## The minimum direct gaps of crystals that contain hafnium from calculation

For 19 crystals that contain hafnium, the minimum direct gaps were computed with PySCF using PBE. The values are collected in the table below. As for the mean atomic mass, it follows from the formula alone and is not a product of the calculations.

```
crystal           structure  minimum direct gap (eV)  mean atomic mass (u)
HfSiTe4              Cmc2_1                    0.582                   119
KScHf2O6               Amm2                    3.561                    54
HfO2               P4_2/nmc                    4.854                    70
ZrHf2GeO8              Pmm2                    0.938                    54
Ba2HfTiO6              Pmm2                    2.795                    60
Sr2HfSnO6             Fm-3m                    3.734                    57
HfTiSi2O8             I-4m2                    2.527                    34
HfPbO3                 P4mm                    2.593                    87
ZrHf3O8                Amm2                    4.434                    63
HfO2               fluorite                    4.034                    70
Ca2ZrHfO6              P4mm                    3.890                    45
HfGeO4                P-4m2                    0.986                    53
HfGe5N8               F-43m                    1.446                    47
Hf3SnO8                Amm2                    2.884                    65
HfPbO3     cubic perovskite                    2.398                    87
Ba2HfTiO6              Amm2                    3.149                    60
HfPtGe         half-Heusler                    1.120                   149
Ca2ZrHfO6            P4/mmm                    3.579                    45
Sr2HfTiO6              Amm2                    3.191                    50
```

Within this set, HfO2 (P4_2/nmc) shows the largest minimum direct gap and HfSiTe4 the smallest. Across these crystals, mean atomic mass and minimum direct gap appear to vary independently of one another. Of the crystals listed, 4 contain germanium. Their mean minimum direct gap is 1.123 eV, against 3.214 eV for the remainder.